Calculated outward shift of the neighbours, maximum shift of a host atom and defect formation energy of point defects in crystals that contain cadmium

The table below gathers 12 point defects in crystals that contain cadmium and gives their outward shift of the neighbours, maximum shift of a host atom and defect formation energy, all calculated with SevenNet-l3i5+D3(BJ) in SevenNet.

| crystal | crystal structure | defect | mean outward shift of neighbours (Å) | max. shift of a host atom (Å) | defect formation energy (eV) |
|---|---|---|---|---|---|
| ZnCd2TeSe2 | Cm | Se vacancy (next to 1 Cd and 3 Zn), cell of 35 atoms | 0.01 | 1.128 | 2.92 |
| Cd2SnO4 | Pbam | Cd vacancy, cell of 27 atoms | 0.14 | 0.619 | 4.36 |
| Al2CdSnO6 | P-3m1 | O vacancy (next to 1 Al), cell of 29 atoms | 0.56 | 0.566 | 2.20 |
| Zn3CdSn2O8 | Imm2 | O vacancy (next to 1 Cd, 1 Sn and 2 Zn), cell of 27 atoms | -0.09 | 0.374 | 3.56 |
| CdO | P4_2/mnm | O vacancy, cell of 31 atoms | -0.31 | 0.327 | 2.70 |
| Zn2CdS3 | R3 | Cd vacancy (site 1 of 2), cell of 23 atoms | -0.24 | 0.262 | 3.57 |
| Mg2ZnCdO4 | Pmm2 | Zn vacancy, cell of 31 atoms | 0.15 | 0.223 | 3.64 |
| ZnCdTeSe | R3m | Cd-on-Zn antisite, cell of 28 atoms | 0.16 | 0.162 | 0.19 |
| Lu4CdNi | F-43m | Lu vacancy (next to 3 Ni), cell of 23 atoms | -0.08 | 0.160 | 2.02 |
| MgCdS2 | P3m1 | Mg-on-Cd antisite, cell of 36 atoms | -0.09 | 0.102 | -1.68 |
| Mg3Zn2CdSe6 | P3m1 | Mg-on-Zn antisite (site 2 of 2), cell of 36 atoms | 0.08 | 0.093 | -1.18 |
| Cd6Se5S | R3 | S-on-Se antisite (site 2 of 3), cell of 24 atoms | -0.09 | 0.092 | -0.22 |

There is a general trend linking the two properties. Crystals whose maximum shift of a host atom is larger mostly have a defect formation energy that is higher too. Not every crystal follows suit. Although the O vacancy in Al2CdSnO6 exceeds the Zn vacancy in Mg2ZnCdO4 in maximum shift of a host atom, with 0.566 Å against 0.223 Å, its defect formation energy of 2.20 eV is lower than that of the Zn vacancy in Mg2ZnCdO4, which is 3.64 eV. Also at odds with the trend are the Se vacancy in ZnCd2TeSe2 and the Cd vacancy in Zn2CdS3. The maximum shift of a host atom of the Se vacancy in ZnCd2TeSe2 is larger (1.128 Å against 0.262 Å for the Cd vacancy in Zn2CdS3), and yet the Cd vacancy in Zn2CdS3 shows a defect formation energy of 3.57 eV while that of the Se vacancy in ZnCd2TeSe2 is 2.92 eV, so it is the Se vacancy in ZnCd2TeSe2 whose defect formation energy is lower. Taken as a group, the 5 crystals that contain oxygen reach an average defect formation energy of 3.29 eV, whereas the rest average 0.80 eV. Of all the crystals listed, the Cd vacancy in Cd2SnO4 has the highest defect formation energy, namely 4.36 eV, and the Mg-on-Cd antisite in MgCdS2 the lowest, namely -1.68 eV. These are neutral defects, and their energies are measured against the pure elements with which atoms are exchanged.